# Calculated band gap and electronic permittivity of crystals of space group C2/m

The table below lists the band gap and electronic permittivity of 8 crystals of space group C2/m. All values were calculated with r2SCAN+D3(BJ)-ATM in the unnamed code. The crystal structures used here were relaxed beforehand with r2SCAN.

| crystal | band gap (eV) | electronic relative permittivity |
|---|---|---|
| Ac4AsPH4Br2 | 1.9 | 6.6 |
| Mg2TiGeO6 | 2.7 | 4.4 |
| La2YCu3O6 | 2.8 | 4.6 |
| Mg2GeSnO6 | 3.2 | 3.7 |
| YNbO4 | 3.8 | 4.0 |
| NbAlO4 | 4.0 | 3.9 |
| LuYO3 | 4.7 | 4.2 |
| Sc2Ge2O7 | 5.1 | 3.6 |

The largest band gap in the table belongs to Sc2Ge2O7 (5.1 eV), and the smallest to Ac4AsPH4Br2 (1.9 eV). The band gap mostly runs against the electronic permittivity, so that a higher electronic permittivity tends to come with a smaller band gap. One exception is LuYO3 compared with Mg2GeSnO6: its electronic permittivity is higher, 4.2 against 3.7, but its band gap of 4.7 eV is larger than the 3.2 eV of Mg2GeSnO6.